**Results for crystals of four elements: mean nearest-neighbour distance and maximum zone-centre phonon frequency without LO shift**

Using MACE, MACE-MPA-0 calculations were carried out for 9 crystals of four elements. The table holds their calculated mean nearest-neighbour distance and maximum zone-centre phonon frequency without LO shift.

```
crystal      structure  mean nearest-neighbour distance (Å)  max. phonon at Γ, no LO shift (cm⁻¹)
Cd2Sn2SeS3          Pm                               2.8017                                   217
Ni4CuAg7Sn4         Pm                               2.7009                                   186
BaSrGe2S6        P-6m2                               2.6176                                   303
Fe3CoNi5Pd3       Pmm2                               2.5589                                   244
TiAg2WS6            R3                               2.3501                                   414
Co5PdSi5Ge        Pmm2                               2.3337                                   353
RbScTi2O6        I-42m                               2.0730                                   749
HfTiPb2O6          R3m                               2.0715                                   766
Cr2FeAuO4         C2/m                               2.0075                                   619
```

Across the table, the mean nearest-neighbour distance ranged from 2.0075 Å for Cr2FeAuO4 to 2.8017 Å for Cd2Sn2SeS3. Crystals with a higher maximum zone-centre phonon frequency without LO shift mostly had a smaller mean nearest-neighbour distance. Against this, Cd2Sn2SeS3 had a higher maximum zone-centre phonon frequency without LO shift than Ni4CuAg7Sn4 (217 cm⁻¹ and 186 cm⁻¹), while its mean nearest-neighbour distance was larger (2.8017 Å and 2.7009 Å).